For 9 crystals of space group Pmm2, the minimum optical phonon frequency, volume per atom and maximum zone-centre phonon frequency without LO shift were calculated with LDA in SIESTA and are given in the table. Values of the mean atomic mass derive from the formula rather than from the calculations.

| crystal | mean atomic mass (u) | min. optical phonon at Γ (cm⁻¹) | volume per atom (Å³) | max. phonon at Γ, no LO shift (cm⁻¹) |
|---|---|---|---|---|
| AlGaPN | 35.42 | 153.0 | 14.9 | 592 |
| MgSn3O4 | 55.55 | 72.1 | 16.9 | 616 |
| InAg3 | 109.61 | 62.7 | 17.4 | 188 |
| ZrTiI2N2 | 70.15 | 42.3 | 21.1 | 682 |
| PdPtTeSe | 127.02 | 75.4 | 23.4 | 264 |
| AlGaSbP | 62.36 | 72.9 | 24.0 | 407 |
| AlInSbAs | 84.62 | 56.7 | 28.0 | 333 |
| ZnHgTeSe | 118.14 | 27.1 | 28.2 | 202 |
| MgHgTeSe | 107.87 | 24.9 | 30.3 | 285 |

The largest volume per atom in the table is found for MgHgTeSe (30.3 Å³), the smallest for AlGaPN (14.9 Å³). Where the minimum optical phonon frequency is higher, the volume per atom is usually smaller.

An exception is PdPtTeSe: its minimum optical phonon frequency is higher than that of MgSn3O4 (75.4 cm⁻¹ against 72.1 cm⁻¹), yet its volume per atom is larger (23.4 Å³ against 16.9 Å³). For MgSn3O4 and AlGaSbP, the minimum optical phonon frequency is almost the same (72.1 cm⁻¹, 72.9 cm⁻¹), whereas the volume per atom is clearly different (16.9 Å³, 24.0 Å³). The mean volume per atom is 27.3 Å³ for the 3 crystals that contain selenium and 20.4 Å³ for all others in the table. With LDA, volumes are usually obtained slightly too small, so the densities come out slightly too high. Some of these crystals are hypothetical, and calculations of this kind do not show whether all of them can be made.